## Calculated formation energy, minimum direct gap and volume per atom of crystals of space group Fddd

For 7 crystals of space group Fddd we calculated the formation energy, minimum direct gap and volume per atom with PBEsol in VASP 6.6.1. The values are set out in the following table.

| crystal | formation energy (eV/atom) | minimum direct gap (eV) | volume per atom (Å³) |
|---|---|---|---|
| Ag2SeO4 | -0.462 | 0.53 | 14.5 |
| Rb2Pd3Te4 | -0.614 | 0.54 | 30.4 |
| K2Pd3Se4 | -0.692 | 0.82 | 24.9 |
| Cs2Pd3Se4 | -0.746 | 1.17 | 28.3 |
| Rb2Pd3S4 | -0.771 | 1.35 | 24.1 |
| Rb2LiVS4 | -1.187 | 1.53 | 27.0 |
| BiOF | -1.854 | 3.10 | 15.4 |

The minimum direct gap ranges from 0.53 eV for Ag2SeO4 to 3.10 eV for BiOF. Ranked by minimum direct gap, the crystals fall in exactly the reverse order to that by formation energy. Averaged over the 3 crystals that contain selenium, the minimum direct gap is 0.84 eV. For the others the mean is 1.63 eV.